The values in the table are computed ones: the volume per atom and band gap of 11 crystals of space group C2/c, from PBE runs in SIESTA 5.4.2. As a rule, PBE underestimates band gaps compared with measurement.

| crystal | volume per atom (Å³) | band gap (eV) |
|---|---|---|
| Li2ZrO3 | 10.434 | 3.8 |
| Na3Bi2 | 31.416 | 0.0 |
| VAg3O4 | 14.958 | 0.9 |
| AuPt3 | 16.227 | 0.0 |
| Al2O3 | 11.882 | 4.5 |
| BaS2 | 30.289 | 1.4 |
| Li2HfO3 | 10.258 | 4.4 |
| SrC2 | 19.685 | 2.2 |
| NaInSi2O6 | 12.071 | 3.3 |
| TaPO5 | 13.090 | 3.5 |
| Li2TiO3 | 8.870 | 2.5 |

Moving one element down its group gives the series Li2TiO3 2.5 eV, Li2ZrO3 3.8 eV, Li2HfO3 4.4 eV, and the band gap increases at every step. If you compare two crystals from the table, the one with the larger band gap usually has the smaller volume per atom.

The tendency does not hold for Al2O3 and Li2TiO3. The band gap of Al2O3 is larger, 4.5 eV compared with 2.5 eV, but its volume per atom, 11.882 Å³, is larger than that of Li2TiO3, 8.870 Å³. Averaged over the 7 crystals that contain oxygen, the band gap is 3.3 eV. For the remaining crystals the average is 0.9 eV.